Films that contain sodium: ionisation energy, electron affinity and minimum direct gap

Calculated quantities: ionisation energy, electron affinity and minimum direct gap. Set: 8 films that contain sodium. Method: r2SCAN. Program: VASP. Structural relaxation was performed separately, with PBEsol.

| crystal | crystal structure | film | ionisation energy (eV) | electron affinity (eV) | minimum direct gap (eV) |
|---|---|---|---|---|---|
| Na3P(0001) | P6_3/mmc | 8.8 Å | 2.691 | 1.778 | 0.912 |
| NaSnN(11-20) | P6_3mc | 5.0 Å | 3.022 | 2.100 | 1.110 |
| NaAlSi(100) | P4/nmm | 12.3 Å | 3.440 | 3.273 | 0.233 |
| NaCoO2(11-20) | R-3m | 8.7 Å | 3.590 | 3.134 | 0.456 |
| NaHO(010) | P2_1/m | 5.1 Å | 4.438 | 1.353 | 3.095 |
| Na3PTeS3(001) | – | 14 Å, Te at the surface | 5.878 | 3.881 | 1.998 |
| NaCl(001) | – | 14 Å, Na at the surface | 7.031 | 1.090 | 5.940 |
| NaMgF3(100) | Pnma | 8.2 Å | 8.498 | 1.747 | 6.750 |

In general, where the minimum direct gap is larger, the ionisation energy is higher too. Compare Na3P(0001) (minimum direct gap 0.912 eV, ionisation energy 2.691 eV) with NaAlSi(100) (minimum direct gap 0.233 eV, ionisation energy 3.440 eV). Here the crystal with the larger minimum direct gap has the lower ionisation energy. The highest ionisation energy in the table belongs to NaMgF3(100) (8.498 eV), the lowest to Na3P(0001) (2.691 eV).